Table of formation energy, shear modulus and bulk modulus for crystals that contain antimony

We calculated the formation energy, shear modulus and bulk modulus of 8 crystals that contain antimony with LDA, using VASP. The results are listed below.

```
crystal,structure,formation energy (eV/atom),shear modulus (GPa),bulk modulus (GPa)
Ga5SbAs2P2,I-4m2,-0.2786,45.4,75.30
Al3SbP2,P3m1,-0.3746,39.2,74.36
AlGaSbAs,R3m,-0.2439,36.4,64.43
AlGa2Sb3,P3m1,-0.1229,32.1,56.01
GaIn3SbP3,R3m,-0.1641,31.8,65.71
Ga2In2SbAs3,Amm2,-0.1808,31.3,61.11
Al2In2SbAs3,Amm2,-0.2476,30.2,61.53
BiSb,R3m,-0.0050,25.0,45.57
```

BiSb has the highest formation energy in the table, -0.0050 eV/atom, and Al3SbP2 has the lowest formation energy, -0.3746 eV/atom. Crystals with a higher formation energy mostly have a lower bulk modulus.

GaIn3SbP3 and Al2In2SbAs3 run counter to this tendency. The formation energy of GaIn3SbP3 (-0.1641 eV/atom) exceeds that of Al2In2SbAs3 (-0.2476 eV/atom), whereas the bulk modulus of GaIn3SbP3 (65.71 GPa) is higher than that of Al2In2SbAs3 (61.53 GPa). Averaged over the 3 crystals that contain phosphorus, the formation energy is -0.2724 eV/atom. For the rest it is -0.1600 eV/atom.